I ran HSE06@PBE calculations in GPAW 26.7.0 for 6 crystals of space group Pmc2_1 and collected their minimum direct gaps in the table below. Structural relaxation was done separately, with PBE+D3(BJ), before the calculations reported here. I derived the mean atomic mass from each formula. It is not an output of the calculations.

```
crystal,mean atomic mass (u),minimum direct gap (eV)
SrH4O3,17,6.28
SeO2,37,5.20
Sb2AsI2Cl,101,1.17
TeO2,53,4.41
Sb2PI2Cl,94,1.25
SO2,21,5.80
```

The ranking by mean atomic mass is the exact reverse of the ranking by minimum direct gap, with no exceptions.